Here are the lattice parameter b and product of resistivity and mean free path I calculated for 14 crystals of space group Pmmm, using PBEsol as implemented in the unnamed code.

| crystal | b (Å) | resistivity × mean free path (×10⁻¹⁶ Ω m²) |
|---|---|---|
| Al5Ru | 3.7039 | 9.7 |
| PtRu3 | 3.8084 | 4.6 |
| Al3Ni | 3.5957 | 7.7 |
| Al3Ag | 4.0259 | 7.5 |
| TiNbCu2 | 3.8531 | 6.7 |
| TiTaAl2 | 4.0634 | 10.0 |
| Al5Ir | 3.7988 | 8.7 |
| TiTaGe2 | 3.3706 | 9.3 |
| NiCu3 | 3.5023 | 8.2 |
| Ta2CoNi | 3.6335 | 6.2 |
| Al5Ag | 3.9950 | 6.9 |
| AlCu3 | 3.4058 | 7.4 |
| TiAl3 | 3.9112 | 14.7 |
| PtIrWMo | 3.8538 | 9.1 |

The product of resistivity and mean free path and the lattice parameter b do not seem to be connected in any obvious way here. The largest product of resistivity and mean free path belongs to TiAl3 and the smallest product of resistivity and mean free path belongs to PtRu3, with values of 14.7 ×10⁻¹⁶ Ω m² and 4.6 ×10⁻¹⁶ Ω m². The 4 crystals that contain titanium have a mean product of resistivity and mean free path of 10.2 ×10⁻¹⁶ Ω m², while the others average 7.6 ×10⁻¹⁶ Ω m².